Young's modulus and lattice parameter a for crystals of the CdI2 type

This page collects calculated Young's modulus and lattice parameter a for 13 crystals of the CdI2 type. The calculations used r2SCAN+D3(BJ) as implemented in VASP 6.6.1.

| crystal | Young's modulus (GPa) | a (Å) |
|---|---|---|
| TaS2 | 85 | 3.364 |
| TiS2 | 78 | 3.404 |
| TaSe2 | 74 | 3.486 |
| RuSe2 | 52 | 3.551 |
| PtS2 | 89 | 3.552 |
| HfS2 | 67 | 3.620 |
| HfSe2 | 61 | 3.744 |
| PdSe2 | 64 | 3.747 |
| ZrSe2 | 59 | 3.786 |
| SnSe2 | 50 | 3.826 |
| ZrTe2 | 49 | 3.985 |
| PdTe2 | 75 | 4.046 |
| MgI2 | 26 | 4.149 |

Crystals with a larger lattice parameter a mostly have a lower Young's modulus. An exception appears with PdTe2, whose lattice parameter a of 4.046 Å exceeds that of RuSe2 (3.551 Å). Its Young's modulus, 75 GPa, is nevertheless higher than that of RuSe2, 52 GPa. The largest lattice parameter a in the table belongs to MgI2 (4.149 Å), the smallest to TaS2 (3.364 Å). Similar lattice parameters a do not imply similar Young's moduli: RuSe2 and PtS2 have lattice parameters a of 3.551 Å and 3.552 Å but Young's moduli of 52 GPa and 89 GPa. Crystals that contain sulfur (4 of them) average 3.485 Å in lattice parameter a, compared with 3.813 Å for the remaining entries.